**Density and volume per atom computed for crystals that contain gallium**

For 13 crystals that contain gallium, the table gives the density and volume per atom as calculated in VASP at the PBE level. No calculation is needed for the mean atomic mass, since the formula determines it.

| crystal | density (g/cm³) | volume per atom (Å³) | mean atomic mass (u) |
|---|---|---|---|
| Ga2SeS3 (I4/mmm) | 4.563 | 19.08 | 52.4 |
| Ga2CdO3 (P-4m2) | 5.928 | 14.00 | 50.0 |
| GaMo (NiAs type) | 8.039 | 17.11 | 82.8 |
| GaIn3P4 (Cm) | 4.473 | 24.97 | 67.3 |
| GaAs3 (P6_3/mmc) | 5.883 | 20.78 | 73.6 |
| GaAl3As4 (P1) | 3.949 | 23.67 | 56.3 |
| Ti2Ga3 (P-3m1) | 5.591 | 18.11 | 61.0 |
| Ga2As (Pn-3m) | 3.730 | 31.81 | 71.5 |
| Ga2N (C222) | 6.076 | 13.98 | 51.2 |
| Ga2O (Amm2) | 4.853 | 17.73 | 51.8 |
| Ga2GeTeSe (P4mm) | 5.557 | 25.02 | 83.7 |
| Ga3As2P (Cm) | 4.748 | 22.73 | 65.0 |
| GaAs2 (P-3m1) | 4.912 | 24.74 | 73.2 |

GaMo has the highest density in the table, 8.039 g/cm³, and Ga2As has the lowest density, 3.730 g/cm³. There is a tendency for the density to be lower when the volume per atom is larger. The tendency does not hold for Ga2GeTeSe and Ga2SeS3. Although Ga2GeTeSe has a larger volume per atom (25.02 Å³ against 19.08 Å³), its density of 5.557 g/cm³ is higher than the 4.563 g/cm³ of Ga2SeS3. The mean atomic mass of Ga2GeTeSe is 83.7 u, that of Ga2SeS3 is 52.4 u. This difference more than makes up for the larger volume per atom of Ga2GeTeSe, which is why Ga2GeTeSe has the higher density. GaAs3 and Ga2O also go against the tendency. With 20.78 Å³, GaAs3 has a larger volume per atom than Ga2O with 17.73 Å³. Its density is nevertheless higher: 5.883 g/cm³ against 4.853 g/cm³. Although GaAs3 has the larger volume per atom, it is the denser of the two. Its atoms are heavier on average, 73.6 u against 51.8 u for Ga2O.